We calculated the band gaps of 7 crystals that contain molybdenum with LDA+SOC, using VASP. The results are given in the table. The structures used here had been relaxed with PBE+D3(BJ). The mean atomic mass needs no calculation. It follows from the formula.

| crystal | mean atomic mass (u) | band gap (eV) |
|---|---|---|
| MoSeS (P6_3mc) | 68.99 | 0.611 |
| WMoTeSe3 (P3m1) | 107.38 | 0.530 |
| WMoS4 (P-6m2) | 68.01 | 0.698 |
| MoSeS (P-6m2) | 68.99 | 0.649 |
| WMoTe4 (P2_1/m) | 131.70 | 0.000 |
| MoS2 (P6_3/mmc) | 53.36 | 0.692 |
| ReMoSe2S2 (P3m1) | 84.04 | 0.000 |

In general, a higher mean atomic mass goes with a smaller band gap, with some exceptions. WMoTeSe3 and ReMoSe2S2 go against this tendency. The mean atomic mass of WMoTeSe3 is higher (107.38 u against 84.04 u), yet its band gap is larger (0.530 eV against 0.000 eV).